Work function, density of states near the Fermi level, maximum atomic spin moment and surface energy of films with (101) faces

The numbers below are calculated, not measured. They give work function, density of states near the Fermi level, maximum atomic spin moment and surface energy for 7 films with (101) faces, from PBE runs in Quantum ESPRESSO.

```
crystal        crystal structure    film  work function (eV)  DOS within 0.2 eV of the Fermi level (states/eV per atom)  max. spin moment of an atom (μB)  surface energy (J/m²)
CuRh2(101)                I4/mcm   3.7 Å               4.772                                                      1.616                               0.0                    1.5
FeNi(101)                 P4/mmm   4.1 Å               4.751                                                      1.186                               2.8                    2.1
Ni2Pd(101)                I4/mmm  10.3 Å               4.662                                                      1.759                               0.9                    1.9
LaCo2As2(101)             I4/mmm   3.8 Å               4.468                                                      0.946                               0.5                    1.0
SrCo2As2(101)             I4/mmm  11.3 Å               4.234                                                      0.740                               0.0                    0.9
BaCo2As2(101)             I4/mmm   3.8 Å               4.165                                                      0.789                               0.9                    0.9
BaMn2As2(101)             I4/mmm   3.7 Å               3.714                                                      0.778                               3.0                    0.8
```

If you sort by surface energy, the work function mostly rises along with it. A higher surface energy tends to mean a larger work function. CuRh2(101) and FeNi(101) are a counterexample. With 2.1 J/m² against 1.5 J/m², FeNi(101) has the higher surface energy. But its work function is smaller: 4.751 eV, against 4.772 eV for CuRh2(101). FeNi(101) has the highest surface energy, at 2.1 J/m². BaMn2As2(101) has the lowest, at 0.8 J/m². Group the crystals by whether they contain arsenic. The 4 that do have a mean surface energy of 0.9 J/m². The others come to 1.8 J/m².